For this part of the work we calculated the maximum zone-centre phonon frequency without LO shift, elastic constant C13 and elastic constant C12 of 7 crystals of two elements, using MACE-MPA-0 as implemented in MACE 0.3.16, and the results are collected in the table below.

| crystal | structure | max. phonon at Γ, no LO shift (cm⁻¹) | C13 (GPa) | C12 (GPa) |
|---|---|---|---|---|
| ErLu | WC type | 94.1 | 40 | 34.4 |
| Th2Pd | I4/mcm | 123.7 | 59 | 76.8 |
| Ni3Pd2 | R-3m | 266.1 | 116 | 132.7 |
| Nb2Hg | P6_3/mmc | 174.5 | 91 | 163.7 |
| Ti5Ir3 | P4/mmm | 346.2 | 175 | 181.4 |
| ReW3 | P4_2/mmc | 221.2 | 246 | 202.8 |
| Co7Si4 | P-6m2 | 414.4 | 132 | 205.5 |

Looking across the table, the elastic constant C12 and the elastic constant C13 mostly move together, so that a higher elastic constant C12 usually comes with a higher elastic constant C13. Against this trend, Nb2Hg combines a higher elastic constant C12 than Ni3Pd2 (163.7 GPa versus 132.7 GPa) with an elastic constant C13 that is lower (91 GPa versus 116 GPa).